**Films with (100) faces: work function and density of states near the Fermi level**

For 19 films with (100) faces, the work function and density of states near the Fermi level shown below come from calculations with r2SCAN, run in VASP 6.6.1. Structural relaxation was done beforehand, with PBEsol.

| crystal | crystal structure | film | work function (eV) | DOS within 0.2 eV of the Fermi level (states/eV per atom) |
|---|---|---|---|---|
| SrPd2Ge2(100) | I4/mmm | 6.5 Å | 3.659 | 0.469 |
| Zr2Ti2NbN5(100) | C2/m | 17.9 Å | 3.675 | 0.353 |
| Zr5CN4(100) | C2/m | 14.0 Å | 3.722 | 0.295 |
| ScAu2(100) | I4/mmm | 8.8 Å | 3.948 | 0.510 |
| FeCoNi(100) | I4mm | 3.7 Å | 4.120 | 0.811 |
| InNi2Bi(100) | Pmn2_1 | 4.0 Å | 4.123 | 0.734 |
| LaRu2Si2(100) | I4/mmm | 4.2 Å | 4.124 | 0.728 |
| Ta5MoC6(100) | C2/m | 4.7 Å | 4.202 | 0.645 |
| TiAl2(100) | Cmmm | 3.9 Å | 4.247 | 0.666 |
| FeCo8(100) | I4/mmm | 7.4 Å | 4.437 | 0.940 |
| TiPdSi2(100) | Pmn2_1 | 7.8 Å | 4.461 | 0.406 |
| PdPtSi(100) | C2/m | 6.5 Å | 4.635 | 0.250 |
| Ca2CuCl2O2(100) | I4/mmm | 5.7 Å | 4.710 | 0.248 |
| SiC(100) | Ama2 | 7.2 Å | 4.711 | 0.170 |
| PtRu3(100) | Imm2 | 8.1 Å | 4.749 | 1.407 |
| ThSb2(100) | – | 9 Å, Sb at the surface | 4.940 | 0.618 |
| TiPtSiGe(100) | – | 7 Å, Pt at the surface | 5.049 | 0.634 |
| NiSi2P3(100) | Imm2 | 10.5 Å | 5.427 | 0.417 |
| IrO2(100) | rutile | 9.0 Å | 6.495 | 0.675 |

Looking at work function alone, IrO2(100) leads with 6.495 eV, and SrPd2Ge2(100) trails with 3.659 eV. Set side by side, the work functions and densities of states near the Fermi level in the table do not follow each other in any obvious way. With a work function of 4.437 eV against 4.461 eV, FeCo8(100) and TiPdSi2(100) are close in that respect. Their densities of states near the Fermi level are not, at 0.940 states/eV per atom and 0.406 states/eV per atom.